### Table of minimum direct gap, effective electron mass, lattice parameter c and mean nearest-neighbour distance for crystals of space group P2_1/c that contain bromine

For 6 crystals of space group P2_1/c that contain bromine, we report the minimum direct gap, effective electron mass, lattice parameter c and mean nearest-neighbour distance as obtained from calculations with r2SCAN+D3(BJ), run in VASP.

```
crystal  minimum direct gap (eV)  electron mass (mₑ)   c (Å)  mean nearest-neighbour distance (Å)
C5Br4                        2.1                1.66   8.265                                1.611
H3CBr                        4.9                1.19   7.387                                1.259
GeBr4                        3.4                1.01  10.251                                2.281
SnBr4                        3.0                0.73  10.403                                2.455
SiBr4                        4.8                0.73  10.169                                2.194
BiBr3                        3.1                0.67   7.159                                2.875
```

The lattice parameter c ranges from 7.159 Å for BiBr3 up to 10.403 Å for SnBr4. The minimum direct gaps do not follow the lattice parameters c in any clear way across this set. In the series SiBr4 10.169 Å, GeBr4 10.251 Å, SnBr4 10.403 Å, where only one element changes as it moves down its group, the lattice parameter c rises at every step. GeBr4 and SiBr4 have nearly the same lattice parameter c, 10.251 Å and 10.169 Å, but clearly different minimum direct gaps, 3.4 eV and 4.8 eV.